A table of density of states near the Fermi level and Fermi velocity for crystals that contain platinum

We calculated the density of states near the Fermi level and Fermi velocity for 9 crystals that contain platinum and collected the results in the table below. The method was LDA, and the program was FLEUR. All structures had been relaxed with PBEsol before we ran the calculations described here. Note for beginners: the mean atomic mass was obtained from the chemical formula alone, not from the calculations.

```
crystal            DOS within 0.2 eV of the Fermi level (states/eV per atom)  mean atomic mass (u)  mean Fermi velocity (×10⁵ m/s)
LiGa2Pt (Heusler)                                                      0.224                    85                          10.791
Cu2AgPt (R3m)                                                          0.342                   108                           8.766
TiTaPtRu (Pmmm)                                                        0.985                   131                           4.358
PtRu3 (Imm2)                                                           1.057                   125                           3.983
Co2Pt (CdI2 type)                                                      0.878                   104                           3.965
Ti2AlPt (I4/mmm)                                                       1.193                    79                           3.338
CoNi2Pt (P2/m)                                                         1.403                    93                           2.570
CoCu2Pt (Pmmm)                                                         1.217                    95                           2.496
MnFePt (P3m1)                                                          1.577                   102                           2.124
```

Of all the crystals, MnFePt had the highest density of states near the Fermi level (1.577 states/eV per atom), while LiGa2Pt had the lowest (0.224 states/eV per atom). Next we compared the density of states near the Fermi level with the Fermi velocity. Crystals with a higher density of states near the Fermi level mostly had a lower Fermi velocity, though not in every case. Not all crystals followed this. Compared with Co2Pt, TiTaPtRu had a higher density of states near the Fermi level, 0.985 states/eV per atom against 0.878 states/eV per atom, and still a higher Fermi velocity, 4.358 ×10⁵ m/s against 3.965 ×10⁵ m/s.